### A look at crystals of space group R-3m that contain silver through their bulk modulus, mean nearest-neighbour distance and shear modulus

None of the numbers in this table were measured. They are the bulk modulus, mean nearest-neighbour distance and shear modulus of 6 crystals of space group R-3m that contain silver, computed with PBEsol in GPAW 26.7.0.

| crystal | bulk modulus (GPa) | mean nearest-neighbour distance (Å) | shear modulus (GPa) |
|---|---|---|---|
| KCu6AgO4 | 76.0 | 1.9122 | 3.7 |
| ScAgS2 | 86.4 | 2.6150 | 12.3 |
| Cu3AgO2 | 89.4 | 1.8959 | 11.2 |
| ZnAg | 111.5 | 2.7424 | 30.4 |
| Cu7AgO4 | 113.0 | 1.8571 | 3.2 |
| InAgO2 | 125.2 | 2.0910 | 32.0 |

The largest mean nearest-neighbour distance belongs to ZnAg (2.7424 Å), while Cu7AgO4 has the smallest (1.8571 Å). There is a general tendency in the table for a larger mean nearest-neighbour distance to go along with a higher shear modulus. Compare KCu6AgO4 and Cu3AgO2: the mean nearest-neighbour distance is larger for KCu6AgO4 (1.9122 Å, against 1.8959 Å), while the shear modulus is lower (3.7 GPa, against 11.2 GPa).